Entries: 8 point defects in crystals that contain selenium. Columns: gap between filled and empty levels and maximum atomic spin moment, as calculated with TPSS in VASP. Relaxation was done separately, with r2SCAN, ahead of these calculations.

| crystal | crystal structure | defect | gap between filled and empty levels (eV) | max. spin moment of an atom (μB) |
|---|---|---|---|---|
| Na2SeO4 | Fddd | Se vacancy, cell of 27 atoms | 2.12 | 1.222 |
| BiSeI | Pnma | Te-doped, cell of 24 atoms | 0.35 | 0.381 |
| Mg4ZnHgSe2S4 | Cm | Bi-doped, cell of 24 atoms | 0.10 | 0.344 |
| Na2MgSe2 | Ibam | As-doped, cell of 30 atoms | 0.37 | 0.322 |
| Mg2SeS | P3m1 | As-doped, cell of 32 atoms | 0.13 | 0.311 |
| MgSe | wurtzite | Mg vacancy, cell of 35 atoms | 0.00 | 0.247 |
| TaCu3Se4 | P-43m | Ta vacancy, cell of 31 atoms | 0.00 | 0.113 |
| Al2Se3 | R3 | Sb-doped, cell of 40 atoms | 0.00 | 0.073 |

Crystals with a larger maximum atomic spin moment mostly have a larger gap between filled and empty levels. Te-doped BiSeI and As-doped Na2MgSe2 run against this: Te-doped BiSeI has the larger maximum atomic spin moment (0.381 μB against 0.322 μB), yet its gap between filled and empty levels is smaller, 0.35 eV against 0.37 eV.